### Films with (11-20) faces and their calculated mean nearest-neighbour distance and surface energy

For 13 films with (11-20) faces, the mean nearest-neighbour distance and surface energy were calculated with PET-OMAD-S, using UPET. The results are given in the table below.

<table>
<tr><th>crystal</th><th>crystal structure</th><th>film</th><th>mean nearest-neighbour distance (Å)</th><th>surface energy (J/m²)</th></tr>
<tr><td>HgCdTe2(11-20)</td><td>R3m</td><td>7.1 Å</td><td>2.7719</td><td>0.22</td></tr>
<tr><td>Al2GaP3(11-20)</td><td>P3m1</td><td>3.8 Å</td><td>2.2902</td><td>0.81</td></tr>
<tr><td>HfTi2(11-20)</td><td>P-6m2</td><td>4.7 Å</td><td>2.7093</td><td>1.65</td></tr>
<tr><td>AlTlSeS(11-20)</td><td>R3m</td><td>7.3 Å</td><td>2.5257</td><td>0.20</td></tr>
<tr><td>Ga2AsN(11-20)</td><td>R3m</td><td>3.6 Å</td><td>1.9956</td><td>0.27</td></tr>
<tr><td>GaInSbAs(11-20)</td><td>P3m1</td><td>6.5 Å</td><td>2.5545</td><td>0.36</td></tr>
<tr><td>AlAs(11-20)</td><td>wurtzite</td><td>6.0 Å</td><td>2.4340</td><td>0.75</td></tr>
<tr><td>ScAl2P3(11-20)</td><td>P-6m2</td><td>7.2 Å</td><td>2.4154</td><td>1.03</td></tr>
<tr><td>Ge2SnTe2Se(11-20)</td><td>P3m1</td><td>8.4 Å</td><td>2.7158</td><td>0.26</td></tr>
<tr><td>SrPtAs(11-20)</td><td>P6_3/mmc</td><td>6.3 Å</td><td>2.6581</td><td>0.97</td></tr>
<tr><td>CdHgS2(11-20)</td><td>R3m</td><td>8.3 Å</td><td>2.4683</td><td>0.31</td></tr>
<tr><td>MgSiN2(11-20)</td><td>P3m1</td><td>6.2 Å</td><td>1.7646</td><td>1.06</td></tr>
<tr><td>TaPbSe2(11-20)</td><td>P-6m2</td><td>3.5 Å</td><td>2.6302</td><td>0.91</td></tr>
</table>

In this set of crystals, the mean nearest-neighbour distance does not follow the surface energy in any recognizable way.